# The maximum atomic spin moments of crystals of space group R3

GPAW was used with PBE to calculate the maximum atomic spin moments of 9 crystals of space group R3. The table gives the results. The structures used here come from an earlier relaxation with PBEsol. The mean atomic mass comes from the formula alone. No calculation is needed for it.

| crystal | mean atomic mass (u) | max. spin moment of an atom (μB) |
|---|---|---|
| ScFeBi2O6 | 61.5 | 3.9 |
| MnCdCu2Cl6 | 50.7 | 4.3 |
| TiCu2SnO6 | 39.0 | 0.6 |
| Sc2TiBiO6 | 44.3 | 0.2 |
| Fe3RuPb4 | 137.2 | 2.4 |
| LaScFeBiO6 | 54.5 | 3.9 |
| MnCdAu2Cl6 | 77.4 | 4.3 |
| MnBe3CdAu3 | 98.2 | 3.6 |
| MnCdAg2Cl6 | 59.6 | 4.3 |

The mean maximum atomic spin moment is 4.1 μB for the 4 crystals that contain cadmium. It is 2.2 μB for the remaining ones. The maximum atomic spin moment and the mean atomic mass are not clearly related here.